Below are calculated values of the defect formation energy, outward shift of the neighbours and maximum shift of a host atom for 12 point defects in crystals that contain germanium. The method is SevenNet-0, and the program is SevenNet.

```
crystal      crystal structure                                                       defect  defect formation energy (eV)  mean outward shift of neighbours (Å)  max. shift of a host atom (Å)
SiGe2Sn                    R3m                          Ge-on-Si antisite, cell of 28 atoms                         -0.09                                   0.1                           0.07
SiGe4                     Imma            Si-on-Ge antisite (site 4 of 4), cell of 30 atoms                         -0.02                                   0.0                           0.05
Si5Ge7                      Cm                   Si vacancy (site 4 of 5), cell of 35 atoms                          1.27                                  -0.5                           2.05
GaGeTe                       –                   Te-on-Ge antisite, sheet, cell of 24 atoms                          0.19                                   0.3                           0.32
Co2Ni2Si7Ge               Fmm2                   Si vacancy (site 3 of 5), cell of 23 atoms                          0.92                                   0.0                           0.31
Ge9Sn                      R3m            Sn-on-Ge antisite (site 3 of 9), cell of 30 atoms                          0.18                                   0.1                           0.13
Ge                     diamond                                 Ge vacancy, cell of 31 atoms                          0.97                                  -0.3                           0.34
Ti2Pt2SiGe                 R3m   Pt vacancy (next to 3 Ge, 1 Si and 4 Ti), cell of 23 atoms                          2.34                                  -0.2                           0.29
SiGe                      Imm2  Si-on-Ge antisite (next to 3 Ge and 1 Si), cell of 32 atoms                          0.01                                   0.0                           0.04
Si7Ge3                     R3m            Si-on-Ge antisite (site 3 of 3), cell of 30 atoms                         -0.02                                   0.0                           0.06
Si6GeC5                     Cm             Si-on-C antisite (site 4 of 5), cell of 24 atoms                          3.54                                   0.3                           0.33
Si5Ge3                      Cm                   Ge vacancy (site 2 of 3), cell of 31 atoms                          2.25                                  -0.3                           0.31
```

The defect formation energy is highest for the Si-on-C antisite in Si6GeC5, with 3.54 eV. It is lowest for the Ge-on-Si antisite in SiGe2Sn, with -0.09 eV. Most crystals with a larger maximum shift of a host atom also have a higher defect formation energy. The rule is not strict. The Ge-on-Si antisite in SiGe2Sn does not fit the pattern when set beside the Si-on-Ge antisite in SiGe. Its maximum shift of a host atom is larger (0.07 Å against 0.04 Å). Its defect formation energy is lower (-0.09 eV against 0.01 eV).

Each defect is neutral. Its energy is given for atoms exchanged with the pure elements.